Calculated values of the net spin moments per atom for 7 crystals that contain selenium are summarized below. The calculations used RPBE as implemented in Quantum ESPRESSO. Prior to these calculations, the structures were relaxed with PBE. The column for the mean atomic mass is derived from the formula rather than from the calculations.

\begin{tabular}{lrrr}
\hline
crystal & structure & net moment per atom (μB) & mean atomic mass (u) \\
\hline
CrAuSe2 & P-3m1 & 0.8 & 101.73 \\
MnCdSe2 & R-3m & 0.0 & 81.32 \\
ZnCr2Se4 & spinel & 0.9 & 69.32 \\
Mn5CuSe6 & R-3 & 1.8 & 67.67 \\
FeSe & rock salt & 1.6 & 67.41 \\
FeSe & NiAs type & 1.2 & 67.41 \\
FeSe & wurtzite & 1.8 & 67.41 \\
\hline
\end{tabular}

In general, the mean atomic mass is lower where the net spin moment per atom is larger, with some exceptions. Mn5CuSe6 runs against this trend. Its net spin moment per atom is larger than that of FeSe (NiAs type) (1.8 μB against 1.2 μB), yet its mean atomic mass is higher (67.67 u against 67.41 u). The 3 crystals that contain iron have a mean net spin moment per atom of 1.5 μB, the others one of 0.9 μB.